**Calculated Young's modulus, elastic constant C11 and elastic constant C44 of crystals of three elements**

Listed below are the Young's modulus, elastic constant C11 and elastic constant C44 of 16 crystals of three elements, as calculated with MACE-MPA-0 using MACE.

```
crystal                    Young's modulus (GPa)  C11 (GPa)  C44 (GPa)
In7Ag4Sn (P-43m)                              34         60         12
Ag3Pd3Sn2 (P-6m2)                             74        134         22
InBP2 (R3m)                                   61         84         24
KMnF3 (cubic perovskite)                      77        106         27
Cu3Ag3Sn2 (P-6m2)                             61         97         27
TiCO4 (F-43m)                                 73        153         35
LiMg2Ag (Heusler)                             59         56         38
MnGaFe (P6_3/mmc)                            165        268         40
MgZnO2 (P3m1)                                117        194         41
FeNi4Pd (P-3m1)                              208        317         73
MgCo6Si6 (P6/mmm)                            234        288         75
Sc2Sn2O7 (Fd-3m)                             255        388         79
NaSbO3 (cubic perovskite)                    244        330         81
Sc2ZnO4 (spinel)                             183        224         88
TiIn3N4 (Pm-3m)                              211        255         98
FeMoB (P-62m)                                318        397        182
```

Where the Young's modulus is higher, the elastic constant C11 is mostly higher too. This trend is not followed by KMnF3 and TiCO4. For KMnF3, the Young's modulus is 77 GPa and the elastic constant C11 is 106 GPa, while for TiCO4 they are 73 GPa and 153 GPa. Thus the Young's modulus of KMnF3 is higher, but its elastic constant C11 is lower. A mean Young's modulus of 57 GPa is obtained for the 4 crystals that contain silver, compared with 179 GPa for the rest. The Young's modulus ranges from 34 GPa for In7Ag4Sn to 318 GPa for FeMoB.